### Results for films with (001) faces: surface energy, work function, mean nearest-neighbour distance and band gap

Below are 18 films with (001) faces. Their surface energy, work function, mean nearest-neighbour distance and band gap come from calculations with r2SCAN, run in VASP.

\begin{tabular}{lrrrrrr}
\hline
crystal & crystal structure & film & surface energy (J/m²) & work function (eV) & mean nearest-neighbour distance (Å) & band gap (eV) \\
\hline
SrSi2(001) & P4\_132 & 8.1 Å & 0.93 & 3.6 & 2.60 & 0.000 \\
NiP2(001) & C2/c & 14.5 Å & 1.84 & 5.1 & 2.18 & 0.000 \\
In(001) & I4/mmm & 20.2 Å & 0.39 & 4.1 & 3.30 & 0.000 \\
LaSi(001) & Pnma & 6.0 Å & 1.03 & 3.0 & 2.71 & 0.000 \\
MgAl2Cu(001) & Cmcm & 14.1 Å & 1.57 & 4.4 & 2.53 & 0.000 \\
CaAg(001) & Cmcm & 18.3 Å & 0.73 & 3.1 & 2.99 & 0.000 \\
CoSi(001) & P2\_13 & 13.2 Å & 2.11 & 4.6 & 2.29 & 0.000 \\
GaP(001) & rock salt & 5.1 Å & 0.44 & 5.4 & 2.43 & 0.000 \\
NiSi(001) & Pmmn & 9.4 Å & 2.02 & 4.6 & 2.34 & 0.000 \\
Zr2N(001) & rutile & 4.9 Å & 2.30 & 3.4 & 2.13 & 0.000 \\
ReTeS(001) & F-43m & 10.0 Å & 0.58 & 4.7 & 2.46 & 0.000 \\
FeSi(001) & P2\_13 & 11.1 Å & 2.05 & 4.3 & 2.29 & 0.000 \\
In3Ru(001) & P4\_2/mnm & 3.6 Å & 1.32 & 4.2 & 2.70 & 0.000 \\
TaC(001) & rock salt & 8.9 Å & 1.67 & 3.5 & 2.13 & 0.000 \\
ThB12(001) & Fm-3m & 11.3 Å & 3.62 & 5.0 & 1.79 & 0.000 \\
HfPdSi(001) & Pnma & 11.3 Å & 2.54 & 3.9 & 2.56 & 0.000 \\
PaC2(001) & I4/mmm & 6.1 Å & 1.73 & 4.0 & 1.66 & 0.000 \\
RhSn(001) & P2\_13 & 5.1 Å & 1.05 & 4.4 & 2.64 & 0.000 \\
\hline
\end{tabular}

Most crystals with a higher surface energy have a smaller mean nearest-neighbour distance. This is a tendency, not a strict rule. The tendency does not hold everywhere. Take HfPdSi(001) and TaC(001). The surface energy of HfPdSi(001) is 2.54 J/m² and that of TaC(001) is 1.67 J/m², so HfPdSi(001) has the higher surface energy. Even so, the mean nearest-neighbour distance of HfPdSi(001) is larger than that of TaC(001), 2.56 Å compared with 2.13 Å. The highest surface energy in this set belongs to ThB12(001), and the lowest surface energy belongs to In(001). Their values are 3.62 J/m² and 0.39 J/m².